This table collects calculated lattice parameter a, density and band gap for 8 crystals of space group P-4m2 that contain arsenic, obtained with optB88-vdW in CP2K. The mean atomic mass is fixed by the formula of each crystal.

| crystal | a (Å) | density (g/cm³) | mean atomic mass (u) | band gap (eV) |
|---|---|---|---|---|
| Li2Zn2AsP | 4.1575 | 4.088 | 41.76 | 0.82 |
| GaAlAs2 | 4.0768 | 4.296 | 61.64 | 0.76 |
| AlBAs2 | 3.7041 | 4.165 | 46.91 | 0.71 |
| GaBAs2 | 3.7114 | 5.099 | 57.59 | 0.54 |
| ZnSnAs2 | 4.2517 | 5.181 | 83.48 | 0.00 |
| GaIn5As6 | 4.3461 | 5.205 | 91.11 | 0.00 |
| Ga2SbAs | 4.2625 | 5.112 | 84.03 | 0.00 |
| In2AsN | 3.9690 | 5.896 | 79.64 | 0.00 |

Most crystals with a higher density show a smaller band gap. Compared with AlBAs2, GaAlAs2 goes against the tendency. Its density is higher (4.296 g/cm³ against 4.165 g/cm³), but its band gap is larger (0.76 eV against 0.71 eV). In2AsN has the highest density in the set, 5.896 g/cm³, while Li2Zn2AsP has the lowest density, 4.088 g/cm³. GaBAs2 and Ga2SbAs have nearly the same density (5.099 g/cm³ and 5.112 g/cm³) but clearly different band gaps (0.54 eV and 0.00 eV).